Crystals that contain zinc: bulk modulus, Debye temperature and density

Below are 11 crystals that contain zinc with their bulk modulus, Debye temperature and density. The values come from SevenNet-0+D3(BJ) calculations in SevenNet.

| crystal | structure | bulk modulus (GPa) | elastic Debye temperature (K) | density (g/cm³) |
|---|---|---|---|---|
| Mg8ZnCdO10 | C2/m | 149.77 | 666 | 4.50 |
| MgZnSiO4 | Cm | 106.83 | 438 | 3.84 |
| ZnSnO3 | C2/m | 107.67 | 432 | 5.97 |
| ZnO | P4_2/mnm | 127.59 | 333 | 5.32 |
| ZnAl2SiAs4 | I-42m | 69.73 | 298 | 4.17 |
| Mg2ZnCd2HgO6 | Cm | 105.22 | 277 | 6.13 |
| ZnAlGaSiAs4 | I-4 | 67.16 | 273 | 4.57 |
| ZnSe | P6_3mc | 64.87 | 244 | 5.27 |
| ZnIn2Se4 | Aem2 | 34.92 | 185 | 5.41 |
| ZnIn2Se4 | Ama2 | 35.54 | 183 | 5.41 |
| ZnHg2Se3 | C2 | 32.10 | 138 | 7.91 |

- Crystals with a higher bulk modulus mostly have a higher Debye temperature as well.
- ZnO and MgZnSiO4 go against this: ZnO has the higher bulk modulus (127.59 GPa against 106.83 GPa), yet its Debye temperature is lower (333 K against 438 K).
- Splitting the table, the 5 crystals that contain oxygen average 119.42 GPa in bulk modulus, while the others average 50.72 GPa.
- Of all the entries, Mg8ZnCdO10 has the highest bulk modulus, at 149.77 GPa. The lowest is that of ZnHg2Se3, at 32.10 GPa.